**Computed formation energy, mean nearest-neighbour distance, effective hole mass and band gap of crystals of space group P2 that contain oxygen**

For 8 crystals of space group P2 that contain oxygen, we calculated formation energy, mean nearest-neighbour distance, effective hole mass and band gap with PBEsol as implemented in VASP, and the results are collected below.

| crystal | formation energy (eV/atom) | mean nearest-neighbour distance (Å) | hole mass (mₑ) | band gap (eV) |
|---|---|---|---|---|
| Lu2TaNbO8 | -3.2808 | 1.966 | 1.7 | 3.528 |
| ScTa2AlO8 | -3.1378 | 1.929 | 1.9 | 3.518 |
| YTaNbAlO8 | -3.0881 | 1.930 | 1.9 | 3.442 |
| TaNbIn2O8 | -2.3985 | 1.961 | 2.0 | 3.353 |
| TaNbAl2O8 | -2.9818 | 1.896 | 1.5 | 3.307 |
| HfTi3O8 | -3.2660 | 1.893 | 2.0 | 2.747 |
| Ti3GeO8 | -2.7947 | 1.881 | 1.7 | 2.135 |
| V2GaInO8 | -2.1165 | 1.824 | 1.1 | 1.591 |

For the band gap, the extremes are Lu2TaNbO8 (3.528 eV) and V2GaInO8 (1.591 eV). The mean nearest-neighbour distance and the band gap move in the same direction for most of these crystals, with a larger mean nearest-neighbour distance generally meaning a larger band gap.

The tendency does not hold for TaNbIn2O8 and ScTa2AlO8. The mean nearest-neighbour distance is 1.961 Å for TaNbIn2O8 and 1.929 Å for ScTa2AlO8, while the band gap is 3.353 eV and 3.518 eV respectively, so the band gap of TaNbIn2O8 is smaller. If we split the table, the 5 crystals that contain tantalum average 3.430 eV in band gap, the remaining ones 2.158 eV.